Calculated formation energy and volume per atom of crystals of two elements

For 8 crystals of two elements, the table gives the formation energy and volume per atom. These are calculated values, obtained with WC in SIESTA 5.4.2. Only the mean atomic mass is not a calculated result. It is obtained from the chemical formula.

| crystal | structure | formation energy (eV/atom) | mean atomic mass (u) | volume per atom (Å³) |
|---|---|---|---|---|
| HfSn | CsCl type | -0.11 | 149 | 21.8 |
| Ag3Pd | Cu3Au type | -0.05 | 108 | 16.2 |
| MgAg2 | cubic Laves | -0.11 | 80 | 19.0 |
| Si3Sn | P3m1 | 0.14 | 51 | 23.7 |
| Si4Sn | R3m | 0.12 | 46 | 22.9 |
| FeS | Pnma | -0.45 | 44 | 11.6 |
| Al2Cu | I4/mcm | -0.19 | 39 | 14.6 |
| V2O5 | I4/mmm | -2.23 | 26 | 15.3 |

The volume per atom spans from 11.6 Å³ for FeS to 23.7 Å³ for Si3Sn. There is a tendency for the volume per atom and the formation energy to rise together, so a larger volume per atom usually comes with a higher formation energy. One exception is HfSn, with a volume per atom of 21.8 Å³ and a formation energy of -0.11 eV/atom, compared with Ag3Pd, with a volume per atom of 16.2 Å³ and a formation energy of -0.05 eV/atom. Its volume per atom is larger, but its formation energy is lower.